Iridium vacancies: calculated defect formation energy and density of states near the Fermi level

The defect formation energy and density of states near the Fermi level of 11 iridium vacancies were calculated with r2SCAN in VASP 6.6.1, and the results are collected in the following table.

```
crystal      crystal structure                                                defect  defect formation energy (eV)  DOS within 0.4 eV of the Fermi level (states/eV per atom)
IrWO4                   I4_1md                          Ir vacancy, cell of 23 atoms                          -1.8                                                       0.22
Zr2PtIr3Si4              P-4m2            Ir vacancy (5-fold site), cell of 39 atoms                           2.7                                                       0.35
Al3Cu3Ir2                 P3m1  Ir vacancy (next to 4 Al and 7 Cu), cell of 31 atoms                           1.6                                                       0.37
TiIrO4                 P-42_1m                          Ir vacancy, cell of 23 atoms                           4.4                                                       0.46
Cu7Ir                   P4/mmm                          Ir vacancy, cell of 31 atoms                           1.2                                                       0.47
ThIr2Si2                P4/nmm            Ir vacancy (4-fold site), cell of 29 atoms                           2.7                                                       0.48
IrRuO4                 P-42_1m                          Ir vacancy, cell of 23 atoms                           3.4                                                       0.54
ScIr2              cubic Laves                          Ir vacancy, cell of 23 atoms                           2.1                                                       0.75
SrIr2              cubic Laves                          Ir vacancy, cell of 23 atoms                           0.6                                                       0.84
IrRu5                      R32                          Ir vacancy, cell of 23 atoms                           3.1                                                       0.90
PtIr7                     Cmmm            Ir vacancy (site 3 of 4), cell of 31 atoms                           1.6                                                       1.00
```

In this set of crystals, knowing the defect formation energy tells us little about the density of states near the Fermi level. The defect formation energy is highest for the Ir vacancy in TiIrO4, at 4.4 eV, and lowest for the Ir vacancy in IrWO4, at -1.8 eV.

We treat the defects as neutral and take their energies for atoms exchanged with the pure elements.